The table holds 11 films with (0001) faces that contain cobalt with their net spin moment per atom and density of states near the Fermi level, all calculated with PBEsol using FLEUR. Geometries: relaxed earlier with PBE, then kept fixed for these calculations.

```
crystal,crystal structure,film,net moment per atom (μB),DOS within 0.2 eV of the Fermi level (states/eV per atom)
FeCoPt(0001),–,"12 Å, Pt at the surface",1.5,0.76
Co5Ag2(0001),–,"14 Å, Ag at the surface",1.1,0.77
FeCoPd(0001),–,"12 Å, Pd at the surface",1.6,0.84
Co3Cu2(0001),–,"10 Å, Cu at the surface",1.0,0.85
Al2Co3(0001),–,"10 Å, Al at the surface",0.9,0.88
Fe4Co(0001),R-3m,12.3 Å,2.4,0.91
Co3Ir2(0001),–,"10 Å, Ir at the surface",1.1,1.10
Co3Mo(0001),P6_3/mmc,8.2 Å,0.4,1.16
Co(0001),hcp,6.0 Å,1.7,1.21
FeCo2(0001),–,"12 Å, Co at the surface",2.0,1.27
Co3Ir(0001),P6_3/mmc,8.2 Å,1.4,1.35
```

I checked whether the density of states near the Fermi level tracks the net spin moment per atom, and in this set it does not in any clear way. Taking only the 4 crystals that contain iron, I get a mean net spin moment per atom of 1.9 μB. The others give 1.1 μB. I get the smallest net spin moment per atom for Co3Mo(0001) (0.4 μB) and the largest net spin moment per atom for Fe4Co(0001) (2.4 μB).